## Densities of crystals that contain oxygen

This table contains 10 crystals that contain oxygen with their densities, calculated with BLYP in VASP. The column for mean atomic mass is computed from the formula alone.

| crystal | structure | mean atomic mass (u) | density (g/cm³) |
|---|---|---|---|
| BPO4 | I-4 | 17.63 | 2.59 |
| TiO | WC type | 31.93 | 5.24 |
| MnO | zinc blende | 35.47 | 4.11 |
| SrVO3 | cubic perovskite | 37.31 | 5.21 |
| BaTiO3 | Amm2 | 46.64 | 5.42 |
| BaTiO3 | P1 | 46.64 | 5.45 |
| BaTiO3 | P4mm | 46.64 | 5.40 |
| CdO | wurtzite | 64.20 | 6.01 |
| PbO2 | fluorite | 79.73 | 9.56 |
| PbO2 | rutile | 79.73 | 8.54 |

Of all entries, PbO2 (fluorite) has the highest density, at 9.56 g/cm³, and BPO4 the lowest, at 2.59 g/cm³. The data show a general tendency for mean atomic mass to increase as density increases. TiO departs from the tendency relative to MnO: density 5.24 g/cm³ against 4.11 g/cm³, mean atomic mass 31.93 u against 35.47 u. Its mean atomic mass is thus lower although its density is higher. Density is lower for MnO than for TiO. The atoms of MnO are heavier, so this is due to their larger volume per atom: 14.3 Å³ against 10.1 Å³.